**Computed minimum direct gaps of crystals that contain bismuth**

Below are minimum direct gaps of 12 crystals that contain bismuth. They come from HSE03 calculations run in VASP 6.6.1. The crystal structures were relaxed beforehand with PBEsol. The mean atomic mass is not a result of the calculations. It follows from the formula.

```
crystal             minimum direct gap (eV)  mean atomic mass (u)
AgBiSe2 (R-3m)                        1.130                118.70
CaMg2Bi2 (P-3m1)                      0.987                101.33
Ge2BiSbSe5 (Cm)                       0.272                 96.76
Bi2SO2 (I4/mmm)                       2.163                 96.40
Ca3BiN (Pm-3m)                        0.848                 68.64
ScBiO3 (Cc)                           3.727                 60.39
ScAlBi2O6 (R3)                        2.524                 58.59
KSn2BiO6 (P4/mmm)                     4.152                 58.15
LiHfTiBiO6 (F-43m)                    2.374                 53.83
Rb2KBiF6 (Fm-3m)                      5.971                 53.30
KZr2BiO6 (P4/mmm)                     3.820                 52.65
Li3BiS3 (R3c)                         3.388                 46.57
```

Rb2KBiF6 has the largest minimum direct gap in the table, at 5.971 eV. Ge2BiSbSe5 has the smallest, at 0.272 eV. As a tendency, a higher mean atomic mass goes with a smaller minimum direct gap. The tendency does not hold for ScBiO3 and LiHfTiBiO6. ScBiO3 has a higher mean atomic mass (60.39 u vs. 53.83 u). Its minimum direct gap is nonetheless larger (3.727 eV vs. 2.374 eV). For the 3 crystals that contain potassium, the mean minimum direct gap is 4.648 eV. For the rest it is 1.935 eV.